Here we have calculated the mean nearest-neighbour distance, Poisson's ratio and Debye temperature for 10 crystals that contain sulfur, using MACE-MPA-0 as the method and MACE as the program, and collected the results in a table. One column needs no calculation at all: the mean atomic mass comes straight from the formula of each crystal.

| crystal | mean nearest-neighbour distance (Å) | Poisson's ratio | elastic Debye temperature (K) | mean atomic mass (u) |
|---|---|---|---|---|
| Pb4TeSeS2 (P2/m) | 3.0587 | 0.2836 | 181 | 137.44 |
| Pb4TeS3 (Pm-3m) | 3.0927 | 0.2865 | 187 | 131.57 |
| CdCuSeS (Pmm2) | 2.3903 | 0.3852 | 192 | 71.75 |
| Zn6Te5S (P31m) | 2.5524 | 0.3036 | 221 | 88.53 |
| MgAgAsS3 (Cc) | 2.3767 | 0.3257 | 228 | 50.55 |
| Na2LiGa3Se3S3 (P31m) | 2.5985 | 0.3276 | 241 | 49.60 |
| Zn2Cd2SeS3 (P3m1) | 2.4430 | 0.3380 | 242 | 66.34 |
| MgZnCd2S2O2 (Amm2) | 2.1522 | 0.3703 | 269 | 51.33 |
| Mg4TeS3 (Pm) | 2.5167 | 0.3441 | 286 | 40.12 |
| MgNi4S6 (R-3) | 2.3204 | 0.3718 | 335 | 41.04 |

In most cases, the crystal with the higher Debye temperature of a pair is also the one whose mean atomic mass is lower, so one property tends to fall as the other rises. The comparison of Zn2Cd2SeS3 with MgAgAsS3 goes against the trend. Although Zn2Cd2SeS3 has the higher Debye temperature of the two, 242 K rather than 228 K, its mean atomic mass is higher: 66.34 u against 50.55 u. Averaged over the 4 crystals that contain magnesium, the Debye temperature is 280 K. For all the other crystals, the average is 211 K.